**Films with (10-10) faces that contain tin: computed surface energy and mean nearest-neighbour distance**

Calculations with PET-OMat-S, carried out in UPET 0.3.1, give the surface energy and mean nearest-neighbour distance of the 9 films with (10-10) faces that contain tin listed below.

```
crystal             crystal structure    film  surface energy (J/m²)  mean nearest-neighbour distance (Å)
SnPb2Te2Se(10-10)               P-3m1  15.7 Å                   0.28                                3.014
ZrHfSn(10-10)                   P-62m  13.3 Å                   1.65                                2.931
Ti3Sn(10-10)                 P6_3/mmc  10.1 Å                   1.36                                2.810
PdPt2Sn6(10-10)                 P-3m1  11.8 Å                   0.60                                2.766
TiCuSn(10-10)                  P6_3mc   3.8 Å                   1.37                                2.669
CoCu2Au3Sn6(10-10)              P-3m1  10.8 Å                   0.60                                2.641
CuSn(10-10)                 NiAs type  14.6 Å                   0.69                                2.613
Ni3Sn(10-10)                 P6_3/mmc  13.6 Å                   1.32                                2.527
GeSn2C(10-10)                  P6_3mc  10.1 Å                   0.46                                2.338
```

The surface energy spans from 0.28 J/m² for SnPb2Te2Se(10-10) up to 1.65 J/m² for ZrHfSn(10-10). As far as this table shows, the surface energy cannot be told from the mean nearest-neighbour distance.